### Table: density of states at the Fermi level and volume per atom of crystals that contain nitrogen

I've put the density of states at the Fermi level and volume per atom of 7 crystals that contain nitrogen into the table below. The figures come from LDA calculations run in CP2K.

```json
[
  {"crystal": "ScN (rock salt)", "DOS at the Fermi level (states/eV per atom)": 0.033, "volume per atom (Å³)": 10.87},
  {"crystal": "Al2Ga2AsN3 (Cm)", "DOS at the Fermi level (states/eV per atom)": 0.064, "volume per atom (Å³)": 13.14},
  {"crystal": "AlGaAsN (P3m1)", "DOS at the Fermi level (states/eV per atom)": 0.101, "volume per atom (Å³)": 15.75},
  {"crystal": "Al2AsN (P3m1)", "DOS at the Fermi level (states/eV per atom)": 0.112, "volume per atom (Å³)": 15.51},
  {"crystal": "ZnSiN2 (P-6m2)", "DOS at the Fermi level (states/eV per atom)": 0.264, "volume per atom (Å³)": 11.20},
  {"crystal": "ZnSnN2 (P-6m2)", "DOS at the Fermi level (states/eV per atom)": 0.299, "volume per atom (Å³)": 14.18},
  {"crystal": "TiN (rock salt)", "DOS at the Fermi level (states/eV per atom)": 0.391, "volume per atom (Å³)": 9.08}
]
```

The volume per atom and the density of states at the Fermi level seem to vary quite independently of each other in these crystals. The density of states at the Fermi level is highest for TiN, at 0.391 states/eV per atom, and lowest for ScN, at 0.033 states/eV per atom.